The following table summarizes calculated mean nearest-neighbour distance and surface energy for 12 films that contain gallium. The calculations employed MACE-MPA-0 as implemented in MACE.

```
crystal,crystal structure,film,mean nearest-neighbour distance (Å),surface energy (J/m²)
GaPN2O(010),Cm,8.8 Å,1.6405,1.61
LiGaO2(100),Pna2_1,5.4 Å,1.8286,0.97
ScGaCu2O4(11-20),P-3m1,4.6 Å,1.8768,1.00
AlGa4P2N3(11-20),R3m,6.8 Å,2.0227,0.58
LiGaSe2(110),I-42d,6.2 Å,2.4001,0.39
Al2GaAs3(100),I-4m2,6.1 Å,2.4490,0.63
Ga4CdAs4Se(11-20),R3m,4.1 Å,2.4579,0.43
Al3Ga2SbAs4(11-20),R3m,8.1 Å,2.4753,0.55
AlGaSbAs(11-20),R3m,6.2 Å,2.4989,0.49
GaPd2Sb(100),Pmn2_1,7.5 Å,2.5680,0.87
Na2LiGaAs2(110),Cmce,13.9 Å,2.7011,0.51
Ga2InSb2As(100),I-4m2,8.3 Å,2.7800,0.24
```

A higher surface energy is, for the most part, accompanied by a smaller mean nearest-neighbour distance. This tendency is not without exceptions. Although GaPd2Sb(100) has the higher surface energy (0.87 J/m² against 0.39 J/m² for LiGaSe2(110)), its mean nearest-neighbour distance of 2.5680 Å is larger than that of LiGaSe2(110), 2.4001 Å. Crystals that contain oxygen, 3 in number, show a mean surface energy of 1.19 J/m², whereas the others show a mean of 0.52 J/m².